### Density of states at the Fermi level and Fermi velocity of crystals that contain germanium

We ran LDA in FLEUR MaX-R8.1 on 8 crystals that contain germanium. What came out is the density of states at the Fermi level and Fermi velocity you see in the table. The geometries here were relaxed with PBEsol first. These calculations used them as they were. One column doesn't come from the calculations: the mean atomic mass. You get that from the formula.

| crystal | mean atomic mass (u) | DOS at the Fermi level (states/eV per atom) | mean Fermi velocity (×10⁵ m/s) |
|---|---|---|---|
| ZrTiGe2 (P-6m2) | 71 | 0.9 | 3.463 |
| HfTiGe2 (P-6m2) | 93 | 0.8 | 3.894 |
| TiGe (P4/nmm) | 60 | 0.6 | 4.413 |
| TiNbGe2 (Amm2) | 72 | 0.5 | 5.486 |
| TiTaGe2 (Amm2) | 94 | 0.5 | 6.142 |
| NiPdGe2 (P4mm) | 78 | 0.3 | 6.512 |
| PdPtGe2 (P4mm) | 112 | 0.2 | 9.420 |
| GeSn (I-4m2) | 96 | 0.4 | 12.603 |

Now compare the density of states at the Fermi level with the Fermi velocity. A higher density of states at the Fermi level mostly comes with a lower Fermi velocity. The trend isn't perfect. Compare GeSn with NiPdGe2. Density of states at the Fermi level: 0.4 states/eV per atom and 0.3 states/eV per atom. Fermi velocity: 12.603 ×10⁵ m/s and 6.512 ×10⁵ m/s. So GeSn has the higher density of states at the Fermi level, but its Fermi velocity is higher.